Computed values: Poisson's ratio, density, minimum optical phonon frequency and elastic constant C33 of crystals that contain cobalt

Below you will find 8 crystals that contain cobalt. Their Poisson's ratio, density, minimum optical phonon frequency and elastic constant C33 were calculated with MACE-MPA-0, and MACE was the program used.

| crystal | structure | Poisson's ratio | density (g/cm³) | min. optical phonon at Γ (cm⁻¹) | C33 (GPa) |
|---|---|---|---|---|---|
| Mn5Co3NiPt | P4mm | 0.295 | 9.21 | 72 | 235.9 |
| Ti2Co7Mo4 | R3m | 0.327 | 8.94 | 78 | 337.3 |
| ZnCoTe2 | P3m1 | 0.335 | 5.89 | 47 | 88.1 |
| Ti2CoMo | P4/mmm | 0.383 | 7.19 | 116 | 240.9 |
| Fe2Co4SiSb | R-3m | 0.356 | 8.51 | 98 | 335.2 |
| Al3Co | P-3m1 | 0.322 | 4.13 | 100 | 197.4 |
| Co7Pd6Pt | P4/mmm | 0.288 | 11.00 | 40 | 272.5 |
| Co2Ir | CdI2 type | 0.274 | 13.79 | 96 | 445.0 |

Next, compare Poisson's ratio and density. In this table, a higher Poisson's ratio usually goes along with a lower density. Looking closely, Fe2Co4SiSb and Al3Co do not fit the pattern. The Poisson's ratio is 0.356 for Fe2Co4SiSb and 0.322 for Al3Co, while the density is 8.51 g/cm³ for Fe2Co4SiSb and 4.13 g/cm³ for Al3Co, so the density of Fe2Co4SiSb is higher. Looking down the column, Ti2CoMo has the highest Poisson's ratio in the table (0.383), while Co2Ir has the lowest (0.274).